The following table gathers calculated maximum shift of a host atom, gap between filled and empty levels and defect formation energy for 6 point defects in crystals that contain sulfur. The calculations were performed in VASP at the r2SCAN level.

| crystal | crystal structure | defect | max. shift of a host atom (Å) | gap between filled and empty levels (eV) | defect formation energy (eV) |
|---|---|---|---|---|---|
| ReSeS | F-43m | S-on-Se antisite, cell of 24 atoms | 0.03 | 0.6 | -0.062 |
| Cd2SeS | R3m | S-on-Se antisite (site 2 of 2), cell of 32 atoms | 0.09 | 1.1 | -0.100 |
| PbSnS2 | Amm2 | Pb-on-S antisite (5-fold site), cell of 24 atoms | 0.17 | 0.0 | 2.822 |
| PbS | rock salt | Pb interstitial, cell of 33 atoms | 0.49 | 0.0 | 3.496 |
| ZrSnS4 | Imma | Sn-on-S antisite (next to 2 Sn and 1 Zr), cell of 24 atoms | 0.59 | 0.8 | 0.531 |
| Zn2BeS3 | P3m1 | Be interstitial, cell of 25 atoms | 1.08 | 1.5 | 3.736 |

Taken as a whole, the table shows the defect formation energy increasing with the maximum shift of a host atom, albeit not in every case. Compare the S-on-Se antisite in Cd2SeS with the S-on-Se antisite in ReSeS. With 0.09 Å against 0.03 Å, the S-on-Se antisite in Cd2SeS has a larger maximum shift of a host atom, yet its defect formation energy of -0.100 eV is lower than the -0.062 eV of the S-on-Se antisite in ReSeS. The extremes of maximum shift of a host atom are found in the Be interstitial in Zn2BeS3 (1.08 Å) and the S-on-Se antisite in ReSeS (0.03 Å).